Computed maximum gap near the Fermi level, distance to the site's neighbours and change in volume per atom of copper-doped crystals

Below are maximum gap near the Fermi level, distance to the site's neighbours and change in volume per atom for 6 copper-doped crystals. Every value comes from PBE calculations done in GPAW.

```
crystal   crystal structure                      defect  max. gap near the Fermi level (eV)  mean distance to neighbours (Å)  change in volume (%)
MgZnO2                P-4m2  Cu-doped, cell of 32 atoms                                 1.1                           2.0235                 -0.05
CaH2                   Pnma  Cu-doped, cell of 24 atoms                                 1.2                           2.2543                 -0.30
AlAgO2                 R-3m  Cu-doped, cell of 28 atoms                                 1.4                           1.9659                 -1.44
Ca3SiO5                 R3m  Cu-doped, cell of 27 atoms                                 2.1                           2.3187                 -1.63
Ga2CdTe4                I-4  Cu-doped, cell of 35 atoms                                 1.0                           2.6085                 -2.24
Cd2HgS3                P3m1  Cu-doped, cell of 24 atoms                                 0.3                           2.3363                 -3.44
```

Set side by side, distance to the site's neighbours and change in volume per atom mostly run against each other, a larger distance to the site's neighbours going with a smaller change in volume per atom. Compared with Cu-doped AlAgO2, Cu-doped MgZnO2 has a larger distance to the site's neighbours, 2.0235 Å against 1.9659 Å, and nevertheless a larger change in volume per atom, -0.05 % against -1.44 %.